**Computed minimum direct gaps of selected crystals that contain silicon**

Using PBE as implemented in FLEUR MaX-R8.1, the minimum direct gaps of 12 crystals that contain silicon were calculated. The results are shown below. The calculations start from structures that had been relaxed beforehand with PBEsol. The column for mean atomic mass needs no calculation, since it follows from the chemical formula.

\begin{tabular}{lrr}
\hline
crystal & minimum direct gap (eV) & mean atomic mass (u) \\
\hline
SiGe5N8 (F-43m) & 2.0 & 36 \\
SiGeO4 (I-4m2) & 4.1 & 27 \\
Si2Ge3Sn (I-4m2) & 0.2 & 65 \\
Si2PbC3 (P3m1) & 1.2 & 50 \\
Si3GeO8 (C2/m) & 3.9 & 24 \\
Si3Sn (P-4m2) & 0.5 & 51 \\
K2SiF6 (Fm-3m) & 7.5 & 24 \\
SiGe3 (P6\_3mc) & 0.2 & 61 \\
Si7Ge (Pm) & 0.4 & 34 \\
SiGe (Pmma) & 0.6 & 50 \\
WSiO4 (I4\_1md) & 0.4 & 46 \\
NaSi (C2/c) & 1.3 & 26 \\
\hline
\end{tabular}

The minimum direct gap and the mean atomic mass tend to move in opposite directions: a larger minimum direct gap usually comes with a lower mean atomic mass. Not every pair follows the pattern. For Si2PbC3 and Si7Ge, the minimum direct gaps are 1.2 eV and 0.4 eV, so Si2PbC3 has the larger minimum direct gap, yet the mean atomic masses are 50 u and 34 u, and the mean atomic mass of Si2PbC3 is the higher one.